### Densities of states near the Fermi level for a set of crystals that contain silicon

The table covers 18 crystals that contain silicon. Their densities of states near the Fermi level were not measured but calculated, using LDA as implemented in SIESTA. The structures used here had first been relaxed with PBE. Unlike the other columns, the mean atomic mass came directly from the formula of each crystal. These calculations did not show whether all of these crystals can be made, and some of them exist only on paper.

\begin{tabular}{lrrr}
\hline
crystal & structure & mean atomic mass (u) & DOS within 0.2 eV of the Fermi level (states/eV per atom) \\
\hline
PtIrSi2 & P2\_1/m & 110.9 & 0.139 \\
Hf2SiC & Pmm2 & 99.3 & 0.395 \\
CoNiPt2Si2 & R3m & 94.0 & 0.351 \\
NiPtIr2Si4 & Pm & 93.8 & 0.205 \\
NiPtSiGe & Pm & 88.6 & 0.322 \\
NiAgPt2Si4 & Pm & 83.6 & 0.359 \\
NiPdPt2Si4 & Pm & 83.5 & 0.279 \\
CoNiIr2Si4 & Pm & 76.8 & 0.306 \\
Si3Ge3Pb2C2 & R3m & 74.1 & 0.208 \\
NiPd2PtSi4 & Pm & 72.4 & 0.302 \\
HfTiSi2 & P2\_1/m & 70.6 & 0.285 \\
Ni2Pd2Si3Ge & Pm & 60.9 & 0.314 \\
TaNbMoSi6 & P2 & 59.8 & 0.317 \\
HfTiSi4 & F222 & 56.4 & 0.353 \\
Si3Ge3Sn2C2 & R3m & 56.4 & 0.131 \\
TaNbVSi6 & P2 & 54.8 & 0.427 \\
Si2Ge5C3 & R3m & 45.5 & 0.177 \\
NbSi4C5 & I-4m2 & 26.5 & 0.294 \\
\hline
\end{tabular}

The highest density of states near the Fermi level in the table belonged to TaNbVSi6 (0.427 states/eV per atom), the lowest to Si3Ge3Sn2C2 (0.131 states/eV per atom). The mean atomic mass and the density of states near the Fermi level showed no clear relation in this table. The 3 crystals that contain iridium had a mean density of states near the Fermi level of 0.217 states/eV per atom, the others one of 0.301 states/eV per atom.